Maximum atomic spin moment and density of states near the Fermi level of films with (111) faces

These 12 films with (111) faces are listed with their maximum atomic spin moment and density of states near the Fermi level, which we calculated with LDA in FLEUR. Before these calculations, the structures had been relaxed with PBEsol.

```
crystal         crystal structure                     film  max. spin moment of an atom (μB)  DOS within 0.2 eV of the Fermi level (states/eV per atom)
VCo2Si3(111)                    –   12 Å, V at the surface                             0.000                                                      0.450
Ni3W2Si4(111)                   –    9 Å, W at the surface                             0.000                                                      1.008
FeNi3(111)             Cu3Au type                    6.0 Å                             2.817                                                      1.053
Ni3Mo2Si4(111)                  –   9 Å, Mo at the surface                             0.908                                                      1.105
Co(111)                       fcc                   18.0 Å                             1.681                                                      1.144
Ti2Co3Pt3(111)                  –   8 Å, Pt at the surface                             0.716                                                      1.171
FeAg(111)                       –   9 Å, Fe at the surface                             2.977                                                      1.471
Fe9Pt5Ru6(111)                  –  11 Å, Ru at the surface                             2.190                                                      1.472
MnNi3(111)             Cu3Au type                    8.1 Å                             3.238                                                      1.530
Ni(111)                       fcc                    8.0 Å                             0.671                                                      1.825
Mn6Fe9Pt5(111)                  –  11 Å, Mn at the surface                             2.721                                                      1.902
Fe(111)                       fcc                   11.8 Å                             0.000                                                      1.951
```

For the 3 crystals that contain silicon, the mean maximum atomic spin moment comes to 0.303 μB. The others average 1.890 μB. There is no clear pattern between density of states near the Fermi level and maximum atomic spin moment across these crystals.